Crystals of space group P4/mmm that contain oxygen: longitudinal speed of sound, elastic constant C33 and Poisson's ratio

Each of the 14 crystals of space group P4/mmm that contain oxygen in the table was calculated with MACE-MPA-0 in MACE 0.3.16, and the columns give the longitudinal speed of sound, elastic constant C33 and Poisson's ratio that came out.

\begin{tabular}{lrrr}
\hline
crystal & longitudinal speed of sound (km/s) & C33 (GPa) & Poisson's ratio \\
\hline
CaTiTeO2 & 5.10 & 105.5 & 0.3340 \\
Sr2ZrOsO6 & 6.10 & 316.4 & 0.3159 \\
ZrTiPb2O6 & 5.87 & 283.2 & 0.2949 \\
Sr2TaInO6 & 6.09 & 259.4 & 0.2849 \\
CaSnSO2 & 5.65 & 63.1 & 0.2490 \\
Y2ScAlO6 & 7.93 & 339.8 & 0.2469 \\
Sr3HfSn2O9 & 6.38 & 292.6 & 0.2464 \\
Sr2GaSbO6 & 6.51 & 203.2 & 0.2420 \\
Y2Sc2O & 5.65 & 111.1 & 0.2403 \\
SbBrO2 & 5.48 & 113.6 & 0.2398 \\
K2TaNbO6 & 7.42 & 356.3 & 0.2355 \\
Ba2GeSnO6 & 6.10 & 242.2 & 0.2319 \\
Ba2AlSbO6 & 6.24 & 171.4 & 0.2273 \\
SrMgO2 & 6.86 & 209.6 & 0.2200 \\
\hline
\end{tabular}

If you compare two crystals from the table, the one with the higher elastic constant C33 usually also has the higher longitudinal speed of sound. Compare Sr2ZrOsO6 with SrMgO2. Although Sr2ZrOsO6 has a higher elastic constant C33 (316.4 GPa versus 209.6 GPa), its longitudinal speed of sound is lower (6.10 km/s versus 6.86 km/s). The elastic constant C33 spans the range from 63.1 GPa for CaSnSO2 to 356.3 GPa for K2TaNbO6.